# Table: distance to the site's neighbours and change in volume per atom for magnesium-doped crystals that contain aluminium

What follows are 6 magnesium-doped crystals that contain aluminium with their distance to the site's neighbours and change in volume per atom. Every value comes from our own PBEsol calculations in VASP 6.6.1.

```
crystal    crystal structure                      defect  mean distance to neighbours (Å)  change in volume (%)
Al2GaInN4               P3m1  Mg-doped, cell of 32 atoms                             2.05                 0.675
AlInSbP                 P3m1  Mg-doped, cell of 36 atoms                             2.67                 0.486
Zn3Al5                  P2/m  Mg-doped, cell of 32 atoms                             2.85                 1.405
Al5Ga2As7                 C2  Mg-doped, cell of 28 atoms                             2.57                 1.105
AlCuTe2                I-42d  Mg-doped, cell of 32 atoms                             2.75                 0.736
Zn3AlGaO6                R3m  Mg-doped, cell of 44 atoms                             1.97                 0.309
```

No crystal in the table has a change in volume per atom above that of Mg-doped Zn3Al5 (1.405 %) or below that of Mg-doped Zn3AlGaO6 (0.309 %). If you sort by distance to the site's neighbours, you will see the change in volume per atom climb along with it for most of the crystals, though not for every one. Take Mg-doped AlInSbP (distance to the site's neighbours 2.67 Å, change in volume per atom 0.486 %) and Mg-doped Al2GaInN4 (distance to the site's neighbours 2.05 Å, change in volume per atom 0.675 %). The first has the larger distance to the site's neighbours, but its change in volume per atom is smaller, which goes against the trend.